### Calculated minimum optical phonon frequency and static permittivity of crystals that contain scandium

Here we collect 12 crystals that contain scandium. For each one the table gives the minimum optical phonon frequency and static permittivity, calculated with PBEsol using VASP.

```
crystal	structure	min. optical phonon at Γ (cm⁻¹)	static relative permittivity
Sc2O3	P6/mmm	144	13.52
LaScO3	P6_3/mmc	78	19.80
ScAlB2N4	P-42m	250	15.47
Sc2AlGaO6	P-6m2	125	21.72
ScIn3O6	Cm	50	18.23
Mg2ScSe3F	P-6m2	87	22.28
ScBSe3	R-3c	39	18.89
Sc3GaO6	R3	183	19.39
ScZnInO4	R3m	79	13.57
ScAl2GaN4	P2/m	152	34.50
ScGaB2N4	Cm	135	17.47
ScF3	P-3m1	157	19.49
```

The highest static permittivity in the table belongs to ScAl2GaN4 (34.50). The lowest static permittivity belongs to Sc2O3 (13.52). Sorting by minimum optical phonon frequency does not bring any clear order into static permittivity for this set. The 3 crystals that contain aluminium have a mean static permittivity of 23.90. For the others the mean is 18.07.